Calculated density of states near the Fermi level and work function of films that contain carbon

The following table holds calculated values. It gives the density of states near the Fermi level and work function for 9 films that contain carbon. The calculations used WC in GPAW 26.7.0. The geometries come from an earlier relaxation with PBEsol, a separate method.

```
crystal,crystal structure,film,DOS within 0.2 eV of the Fermi level (states/eV per atom),work function (eV)
Y2C(10-11),–,"9 Å, Y at the surface",1.03,2.652
Y4Sc2C3(10-11),–,"9 Å, Sc at the surface",0.98,2.741
TaNbC2(110),P4/mmm,8.9 Å,0.42,3.579
TaVC2(110),P4/mmm,4.3 Å,0.47,3.648
ZrWC2(11-20),P-6m2,9.3 Å,0.53,3.853
Ta10B3P5C2(11-20),–,"8 Å, C at the surface",0.53,4.267
IrCS4(010),P2_1/c,8.5 Å,0.32,4.819
Si7C(010),Cm,7.3 Å,0.21,4.896
LiC6(10-10),P6/mmm,11.2 Å,0.28,5.550
```

Y2C(10-11) has the highest density of states near the Fermi level in the table, at 1.03 states/eV per atom. Si7C(010) has the lowest, at 0.21 states/eV per atom. In most cases, the crystal with the larger work function has the lower density of states near the Fermi level. Ta10B3P5C2(11-20) and TaNbC2(110) form an exception. Ta10B3P5C2(11-20) has the larger work function of the two, with 4.267 eV against 3.579 eV. Its density of states near the Fermi level, however, is higher, with 0.53 states/eV per atom against 0.42 states/eV per atom.